## Densities of states near the Fermi level of crystals that contain aluminium

Below are 13 crystals that contain aluminium. Their densities of states near the Fermi level come from calculations with PW91 in Quantum ESPRESSO. The mean atomic mass follows from the formula alone. It is not a result of the calculations.

| crystal | mean atomic mass (u) | DOS within 0.2 eV of the Fermi level (states/eV per atom) |
|---|---|---|
| AlPt (P2_13) | 111.0 | 0.18 |
| Ta3Al5 (Pmmm) | 84.7 | 0.51 |
| SrAl2Ge2 (P-3m1) | 57.4 | 0.11 |
| SrAl2Ga2 (P-3m1) | 56.2 | 0.45 |
| AlCu (NiAs type) | 45.3 | 0.43 |
| NbAl3 (I4/mmm) | 43.5 | 0.14 |
| SrAl2Si2 (P-3m1) | 39.6 | 0.13 |
| TiAl (P4/mmm) | 37.4 | 0.90 |
| Li2AlRh (F-43m) | 35.9 | 0.34 |
| Ti2AlC (P6_3/mmc) | 33.7 | 0.35 |
| VAl3 (I4/mmm) | 33.0 | 0.20 |
| TiAl3 (I4/mmm) | 32.2 | 0.45 |
| LiAl (Fd-3m) | 17.0 | 0.17 |

In this table, the mean atomic mass and the density of states near the Fermi level do not seem to be related. 3 crystals in the table contain titanium. Their mean density of states near the Fermi level is 0.57 states/eV per atom. The other crystals have a mean density of states near the Fermi level of 0.27 states/eV per atom.